Computed density, formation energy and mean nearest-neighbour distance across crystals that contain lead

What follows is a table of density, formation energy and mean nearest-neighbour distance for 14 crystals that contain lead, computed with SevenNet-0 in SevenNet. Keep in mind that the mean atomic mass is simply worked out from the formula.

| crystal | structure | mean atomic mass (u) | density (g/cm³) | formation energy (eV/atom) | mean nearest-neighbour distance (Å) |
|---|---|---|---|---|---|
| Cs2CdPbBr5Cl | Pmmm | 102 | 4.370 | -1.4042 | 3.0325 |
| Cs3SnPb2I9 | P-3m1 | 138 | 4.461 | -1.1254 | 3.4182 |
| Si7PbC8 | P3m1 | 31 | 4.569 | 0.0517 | 1.9202 |
| BaSr2PbHF7 | Pm | 54 | 5.025 | -3.1148 | 2.4626 |
| NaPbAs | P4_2/mmc | 102 | 5.287 | -0.0931 | 2.8283 |
| Tl2SnPbF6 | P4/mmm | 85 | 6.458 | -2.0190 | 2.5478 |
| TiCuPbO4 | I4mm | 55 | 6.820 | -1.5492 | 2.0541 |
| SnPb6S7 | R-3 | 113 | 7.014 | -0.5215 | 2.9739 |
| PbF2 | fluorite | 82 | 7.535 | -2.3693 | 2.5986 |
| PbZrO3 | Pbam | 69 | 7.710 | -2.4680 | 2.1775 |
| Ti3Pb | P6_3/mmc | 88 | 7.763 | -0.1197 | 2.9098 |
| Zr3HfPb4O12 | I4mm | 74 | 8.125 | -2.4938 | 2.1502 |
| GeSnPb6C6 | R3m | 108 | 8.849 | 1.2778 | 2.3297 |
| HfRuPb2O6 | P4/mmm | 79 | 9.634 | -1.7453 | 2.1846 |

For Si7PbC8 the mean nearest-neighbour distance is 1.9202 Å, the smallest in the set, whereas Cs3SnPb2I9 reaches 3.4182 Å, the largest. Mostly, the crystals with a higher mean atomic mass also show a larger mean nearest-neighbour distance. Not every crystal follows the trend. For Zr3HfPb4O12 the mean atomic mass is 74 u, higher than the 54 u of BaSr2PbHF7, and still its mean nearest-neighbour distance (2.1502 Å) is smaller than that of BaSr2PbHF7 (2.4626 Å).